**Crystals that contain scandium: band gap, effective hole mass and formation energy**

For each of 14 crystals that contain scandium, the file records the band gap, effective hole mass and formation energy as calculated with PBEsol using VASP.

| crystal | structure | band gap (eV) | hole mass (mₑ) | formation energy (eV/atom) |
|---|---|---|---|---|
| ScAlCu2O4 | P312 | 2.183 | 3.66 | −2.2582 |
| ScAl2InO6 | P-3m1 | 2.900 | 1.57 | −2.8780 |
| ScGaO3 | P3m1 | 2.720 | 1.06 | −2.6177 |
| ScNbO4 | P2_1/c | 2.232 | 0.93 | −3.0411 |
| LaSc2Al2Bi3O12 | P-4 | 1.889 | 0.74 | −2.5823 |
| Y2ScAl2In3N8 | Pm | 1.405 | 0.67 | −0.8896 |
| Sc2AlInN4 | C2/m | 1.522 | 0.64 | −1.2549 |
| Sc2AlInN4 | P3m1 | 1.720 | 0.61 | −1.2004 |
| Sc4TeSeC2 | R3m | 0.368 | 0.60 | −0.5378 |
| Sc3In2BN6 | P3m1 | 0.600 | 0.46 | −0.7097 |
| Sc4AlGaN6 | C2/m | 0.602 | 0.43 | −1.5792 |
| Y4Sc3InN8 | P2/m | 0.328 | 0.43 | −1.6647 |
| Sc4Al3N7 | Immm | 0.407 | 0.41 | −1.7123 |
| K2LaScTe4 | C2/m | 0.997 | 0.36 | −1.3249 |

Sorting the table by band gap shows that the effective hole mass is mostly larger where the band gap is larger, though not in every case. The trend does not hold for K2LaScTe4 and Sc4TeSeC2. Although K2LaScTe4 has the larger band gap of the two (0.997 eV versus 0.368 eV), its effective hole mass of 0.36 mₑ is smaller than that of Sc4TeSeC2 (0.60 mₑ). ScGaO3 is a further exception: its band gap of 2.720 eV is larger than the 2.183 eV of ScAlCu2O4, yet its effective hole mass of 1.06 mₑ is smaller than that of ScAlCu2O4 (3.66 mₑ). ScAl2InO6 has the largest band gap of all entries, at 2.900 eV. At the other end is Y4Sc3InN8, with 0.328 eV. Of the crystals in the table, 5 contain oxygen. Their mean band gap is 2.385 eV, whereas the others average 0.883 eV.